Calculated density, Debye temperature and shear modulus of crystals of space group C2/m that contain indium

Using UPET 0.3.1 with PET-OMAD-S, we computed the density, Debye temperature and shear modulus for a set of 11 crystals of space group C2/m that contain indium, listed in the table that follows.

| crystal | density (g/cm³) | elastic Debye temperature (K) | shear modulus (GPa) |
|---|---|---|---|
| YAl2InN4 | 6.029 | 657.5 | 116.54 |
| YSc4InN6 | 5.432 | 689.4 | 123.85 |
| InPt4Sb | 14.736 | 186.7 | 32.29 |
| Sc2Ga2InN5 | 6.369 | 618.6 | 108.63 |
| Sc5InN6 | 5.154 | 751.1 | 135.62 |
| Sc3Ga2InN6 | 6.044 | 602.2 | 97.45 |
| ScAlInN3 | 5.897 | 675.8 | 120.04 |
| ZnIn | 7.375 | 170.6 | 14.15 |
| Al2InCu3O6 | 5.699 | 496.4 | 62.57 |
| In2Cu3RhO6 | 6.624 | 338.5 | 37.02 |
| Y6GaInN8 | 6.414 | 479.8 | 75.42 |

- Among these crystals, Sc5InN6 has the highest Debye temperature, at 751.1 K, while ZnIn has the lowest Debye temperature, at 170.6 K.
- Crystals with a higher shear modulus mostly have a higher Debye temperature as well, though the trend is not strict.
- An exception to this trend shows up with Y6GaInN8 and Al2InCu3O6. Although Y6GaInN8 has the higher shear modulus of the two (75.42 GPa against 62.57 GPa), its Debye temperature is lower, at 479.8 K against 496.4 K.
- Averaged over the 7 crystals that contain nitrogen, the Debye temperature is 639.2 K. For the others it is 298.1 K.

Calculations like these don't tell us whether all of these crystals can actually be made, and some of them exist only on paper.